The table lists the volume per atom and formation energy of 8 crystals of space group P4/mmm that contain oxygen, calculated with PBE+D3 in CP2K. Unlike the other columns, the mean atomic mass follows directly from the formula.

| crystal | volume per atom (Å³) | mean atomic mass (u) | formation energy (eV/atom) |
|---|---|---|---|
| BaSiSO2 | 14.73 | 46 | -1.6879 |
| BaSnSO2 | 18.59 | 64 | -1.5912 |
| Sr6GeSnO2 | 26.74 | 75 | -1.4982 |
| BaGeSO2 | 16.51 | 55 | -1.4625 |
| BaPbSO2 | 20.96 | 82 | -1.3101 |
| LiInO | 13.46 | 46 | -1.2002 |
| NaInO | 17.06 | 51 | -0.9873 |
| NaAgO | 14.81 | 49 | -0.5819 |

In most cases, a crystal with a larger volume per atom also has a higher mean atomic mass. One exception is Sr6GeSnO2. It has a larger volume per atom than BaPbSO2, 26.74 Å³ against 20.96 Å³, but a lower mean atomic mass, 75 u against 82 u. With one element replaced by the next in its group, the volume per atom grows each time: BaSiSO2 14.73 Å³, BaGeSO2 16.51 Å³, BaSnSO2 18.59 Å³, BaPbSO2 20.96 Å³.